Calculated formation energies for crystals of space group C2/m

Here we look at 16 crystals of space group C2/m. Their formation energies were calculated with RPA@r2SCAN in VASP and are given in the table. All structures used here had first been relaxed with r2SCAN. Unlike the other columns, the mean atomic mass is not calculated here but taken from the formula.

```
crystal    formation energy (eV/atom)  mean atomic mass (u)
AlNi                          -0.5298                  42.8
Zn2CdC3N6                      0.0333                  30.3
VCrB2                         -0.6656                  31.1
Ca2AgO3                       -2.1546                  39.3
TiVB2                         -0.8294                  30.1
NaN3                           0.0189                  16.3
NbGaO4                        -2.4977                  37.8
TaGaO4                        -2.6405                  52.4
Cr2Al2C3                       0.1130                  27.7
Mg2SiGeO6                     -2.5830                  24.5
IrRu                          -0.0547                 146.6
MgSb2O6                       -1.7716                  40.4
MgP2O6                        -2.3391                  20.2
MgAs2O6                       -1.7164                  30.0
CaCu2Sn2                      -0.3404                  80.9
MgBi2O6                       -1.2064                  59.8
```

- The formation energy spans from -2.6405 eV/atom for TaGaO4 to 0.1130 eV/atom for Cr2Al2C3.
- In this table the mean atomic mass and the formation energy are not related in any clear way.
- Replacing one element by heavier members of its group, MgP2O6 -2.3391 eV/atom, MgAs2O6 -1.7164 eV/atom, MgSb2O6 -1.7716 eV/atom, MgBi2O6 -1.2064 eV/atom, does not shift the formation energy the same way at every step.
- A similar mean atomic mass does not mean a similar formation energy: Zn2CdC3N6 has 30.3 u and MgAs2O6 has 30.0 u, but their formation energies are 0.0333 eV/atom and -1.7164 eV/atom.
- Averaged over the 8 crystals that contain oxygen, the formation energy is -2.1137 eV/atom. For the rest it is -0.2818 eV/atom.